### Table of point defects in crystals that contain aluminium with distance to the site's neighbours and change in volume per atom

Here are 9 point defects in crystals that contain aluminium with their distance to the site's neighbours and change in volume per atom. These values come from LDA calculations run in VASP.

```
crystal     crystal structure                      defect  mean distance to neighbours (Å)  change in volume (%)
Al2CdTe4                  I-4  Sb-doped, cell of 35 atoms                             2.98                   1.9
Al6NiRu                 P-6m2  Mn-doped, cell of 32 atoms                             2.56                  -0.9
Al7GaN8                    Cm                    6.25% Si                             2.22                   5.2
Al6Co                    R-3m  Sn-doped, cell of 28 atoms                             2.52                   2.2
AlN                  wurtzite  Cd-doped, cell of 36 atoms                             2.15                   2.5
AlGaO3                    R3c                     16.7% F                             2.15                   6.3
Al2BiSb                   R3m  Se-doped, cell of 28 atoms                             2.60                  -0.6
Al3GaIn2N6               P3m1                    4.17% Se                             2.40                   4.6
ScAlInN3                 P3m1  Zr-doped, cell of 24 atoms                             2.23                  -0.4
```

In this set, AlGaO3 with 16.7% F has the largest change in volume per atom, 6.3 %, and Mn-doped Al6NiRu the smallest, -0.9 %. There is a general tendency for the change in volume per atom to be smaller when the distance to the site's neighbours is larger, but it is a tendency, not a strict rule. Sb-doped Al2CdTe4 and Mn-doped Al6NiRu go against the trend. The distance to the site's neighbours is larger for Sb-doped Al2CdTe4 (2.98 Å versus 2.56 Å), but the change in volume per atom of Sb-doped Al2CdTe4 (1.9 %) is larger than that of Mn-doped Al6NiRu (-0.9 %). Averaged over the 3 crystals that contain gallium, the change in volume per atom comes to 5.4 %, compared with 0.8 % for the remaining ones.